We calculate the maximum gap near the Fermi level, distance to the site's neighbours and change in volume per atom of 6 point defects in crystals that contain phosphorus with AM05, using SIESTA 5.4.2, and collect the results in the table below.

| crystal | crystal structure | defect | max. gap near the Fermi level (eV) | mean distance to neighbours (Å) | change in volume (%) |
|---|---|---|---|---|---|
| Li4Zn4As3P | P-43m | Cu-doped, cell of 24 atoms | 0.86 | 2.4944 | -1.667 |
| Li2ZnCdP2 | R3m | Al-doped, +2% biaxial strain in the (0001) plane, cell of 24 atoms | 1.01 | 2.4899 | 0.065 |
| SrZn2P2 | P-3m1 | Cu-doped, cell of 30 atoms | 0.76 | 2.4217 | -0.902 |
| Ga2AsP | R3m | 12.5% Si | 0.85 | 2.3857 | 0.488 |
| AgPTeS | Cc | 12.5% As | 0.22 | 2.3735 | -1.927 |
| Al3Ga2P5 | R3m | 16.7% Si | 1.28 | 2.2870 | -0.825 |

Knowing the distance to the site's neighbours of a crystal here says little about its maximum gap near the Fermi level.